## Band gap, volume per atom and density for crystals that contain barium

Here is what I got for 9 crystals that contain barium. The table lists their band gap, volume per atom and density, all calculated with SCAN in VASP.

| crystal | structure | band gap (eV) | volume per atom (Å³) | density (g/cm³) |
|---|---|---|---|---|
| BaTiS3 | P4mm | 0.00 | 22.617 | 4.13 |
| BaTiS3 | Amm2 | 0.30 | 22.753 | 4.11 |
| Ba3ZrTi2O9 | P4mm | 2.19 | 13.483 | 6.10 |
| BaTi2PbO6 | Amm2 | 2.59 | 12.723 | 7.00 |
| KBaI2Br | P4/mmm | 3.81 | 56.080 | 3.02 |
| BaSrZrHfO6 | F-43m | 3.97 | 14.276 | 6.87 |
| BaSrHf2O6 | P4/mmm | 4.20 | 14.006 | 8.04 |
| BaCl2 | fluorite | 6.08 | 32.637 | 3.53 |
| BaF2 | fluorite | 7.35 | 19.607 | 4.95 |

Of all the entries, BaSrHf2O6 comes out with the highest density (8.04 g/cm³), while the lowest density belongs to KBaI2Br (3.02 g/cm³). As a rough trend, the entries with a larger volume per atom have a lower density. It doesn't hold for every pair. For BaSrZrHfO6 I get a volume per atom of 14.276 Å³ and a density of 6.87 g/cm³, for Ba3ZrTi2O9 a volume per atom of 13.483 Å³ and a density of 6.10 g/cm³, so BaSrZrHfO6 has the larger volume per atom but its density is higher. BaSrZrHfO6 takes up more room per atom than Ba3ZrTi2O9, yet it is denser. The reason is that its atoms average 59 u, while those of Ba3ZrTi2O9 average 50 u. Taking only the 4 crystals that contain oxygen, the average density is 7.00 g/cm³. The remaining crystals average 3.95 g/cm³.